Gallium vacancies in crystals that contain nitrogen: defect formation energy, outward shift of the neighbours and maximum shift of a host atom

Here we look at 10 gallium vacancies in crystals that contain nitrogen. For each one, the defect formation energy, outward shift of the neighbours and maximum shift of a host atom were calculated with PET-OMat-S, using UPET.

| crystal | crystal structure | defect | defect formation energy (eV) | mean outward shift of neighbours (Å) | max. shift of a host atom (Å) |
|---|---|---|---|---|---|
| Ga2B3N5 | Cm | Ga vacancy (site 2 of 2), cell of 29 atoms | 4.69 | 0.014 | 0.193 |
| AlGa4PN4 | R3m | Ga vacancy (site 1 of 4), cell of 29 atoms | 0.04 | 0.030 | 0.837 |
| ScAlGaN3 | P3m1 | Ga vacancy, cell of 23 atoms | 5.14 | 0.095 | 0.106 |
| ScAl3Ga2N6 | C2/m | Ga vacancy, cell of 35 atoms | 4.30 | 0.108 | 0.118 |
| Ga3NO3 | R-3m | Ga vacancy (next to 6 O), cell of 27 atoms | 7.08 | 0.175 | 0.216 |
| AlGa2N3 | P3m1 | Ga vacancy (site 2 of 4), cell of 47 atoms | 6.76 | 0.186 | 0.200 |
| Ga3AlN4 | P-43m | Ga vacancy, cell of 31 atoms | 7.24 | 0.193 | 0.193 |
| AlGaInN3 | Cm | Ga vacancy (site 2 of 2), cell of 35 atoms | 7.17 | 0.215 | 0.269 |
| AlGa6InN8 | P-42m | Ga vacancy (site 2 of 3), cell of 31 atoms | 6.85 | 0.280 | 0.322 |
| Ga2InN3 | I-4m2 | Ga vacancy, cell of 29 atoms | 7.04 | 0.294 | 0.306 |

Broadly speaking, where the defect formation energy is higher, the outward shift of the neighbours is larger as well. Compare the Ga vacancy in Ga3AlN4 with the Ga vacancy in Ga2InN3. Although the Ga vacancy in Ga3AlN4 has the higher defect formation energy of the two (7.24 eV and 7.04 eV), its outward shift of the neighbours of 0.193 Å is smaller than the 0.294 Å of the Ga vacancy in Ga2InN3. The outward shift of the neighbours ranges from 0.014 Å for the Ga vacancy in Ga2B3N5 up to 0.294 Å for the Ga vacancy in Ga2InN3. All defects here are neutral. Their energies refer to atoms exchanged with the pure elements.